Mean nearest-neighbour distance, formation energy and density computed for a set of crystals of space group P-6m2

The table lists the mean nearest-neighbour distance, formation energy and density of 11 crystals of space group P-6m2, calculated with PBE in VASP. The mean atomic mass required no calculation. It was determined from the formula of each crystal.

```
crystal,mean atomic mass (u),mean nearest-neighbour distance (Å),formation energy (eV/atom),density (g/cm³)
Ta4AlInC2,111,2.377,-0.4804,12.2
TaNb2N3,68,2.233,-1.1690,10.3
LuTaS2,105,2.544,-0.9665,8.3
Mo2AsP,74,2.488,-0.4508,8.0
TiNbVN3,39,2.135,-1.2165,6.6
LaAgO2,70,2.407,-1.9992,6.3
Al6CoPt,52,2.466,-0.4392,5.7
Mn2SbCl,67,2.775,-0.0467,5.0
Sc2CO,29,2.201,-1.7906,3.4
Na6TeC,35,2.721,0.1768,2.2
TiSiO4,23,1.674,-2.9249,1.9
```

The calculated density was highest for Ta4AlInC2 (12.2 g/cm³) and lowest for TiSiO4 (1.9 g/cm³). A higher density generally went together with a higher mean atomic mass.

One exception was TaNb2N3: its density was higher than that of Mo2AsP (10.3 g/cm³ against 8.0 g/cm³), yet its mean atomic mass was lower (68 u against 74 u). The volume per atom explained why Mo2AsP was less dense than TaNb2N3 in spite of its heavier atoms. It was 15.4 Å³ for Mo2AsP and only 10.9 Å³ for TaNb2N3. A further case was recorded for TiNbVN3 and Mn2SbCl: although the density of TiNbVN3 (6.6 g/cm³) was higher than that of Mn2SbCl (5.0 g/cm³), the mean atomic mass of TiNbVN3 (39 u) was lower than that of Mn2SbCl (67 u). Mn2SbCl had heavier atoms than TiNbVN3, yet it was less dense. The reason was the volume per atom, which was 22.4 Å³ for Mn2SbCl and 9.8 Å³ for TiNbVN3. The mean density was 10.3 g/cm³ for the 3 crystals that contain tantalum, and 4.9 g/cm³ for the rest.